### Crystals of space group P-4m2: static permittivity and birefringence

The 10 crystals of space group P-4m2 in the table come with their static permittivity and birefringence. These are PBEsol results from VASP 6.6.1.

| crystal | static relative permittivity | birefringence, extraordinary less ordinary index |
|---|---|---|
| SiSnC2 | 12.3 | 0.0412 |
| Hf2SiGeO8 | 24.5 | 0.0258 |
| ZnBeS2 | 8.3 | 0.0244 |
| ZnBeSe2 | 9.1 | 0.0176 |
| ScGaN2 | 12.3 | 0.0119 |
| Mg4Te3Se | 7.9 | 0.0069 |
| Be2SeS | 7.6 | 0.0006 |
| GaAl3N4 | 8.9 | −0.0007 |
| Na2MgS2 | 6.8 | −0.0990 |
| Na2MgSe2 | 7.1 | −0.1175 |

Of all entries, Hf2SiGeO8 has the highest static permittivity, 24.5. Na2MgS2 has the lowest one, 6.8. Where the static permittivity is higher, the birefringence is usually higher too. An example against the trend: ScGaN2 has a static permittivity of 12.3, ZnBeS2 one of 8.3. The birefringence of ScGaN2 is 0.0119, which is lower than 0.0244 for ZnBeS2. Another exception is GaAl3N4 compared with Mg4Te3Se. The higher static permittivity belongs to GaAl3N4, with 8.9 versus 7.9 for Mg4Te3Se. The birefringence of GaAl3N4 is still lower, at -0.0007 versus 0.0069 for Mg4Te3Se.